Here we collect 12 crystals of two elements and list their Grüneisen parameter and density. All values were calculated with PBE, using Quantum ESPRESSO.

```
crystal,structure,Grüneisen parameter at 300 K,density (g/cm³)
PbSe,rock salt,2.44,7.927
Rb2Te,antifluorite,1.36,3.117
AlSb,zinc blende,0.62,4.102
HfC,rock salt,1.62,12.566
ScN,rock salt,1.83,4.266
NbC,rock salt,2.05,7.738
ZrRu,CsCl type,1.69,9.145
Ta3Au,Fm-3m,2.05,17.120
YSe,rock salt,2.03,5.811
SrS,rock salt,1.50,3.587
BeSe,zinc blende,0.88,4.221
BaSe,rock salt,1.53,4.851
```

You will see that Grüneisen parameter and density tend to rise together: where the Grüneisen parameter is larger, the density is mostly higher as well. A counterexample is NbC, which has a larger Grüneisen parameter than HfC (2.05 against 1.62) and still a density that is lower (7.738 g/cm³ against 12.566 g/cm³). The largest Grüneisen parameter in the table belongs to PbSe, at 2.44, and the smallest to AlSb, at 0.62.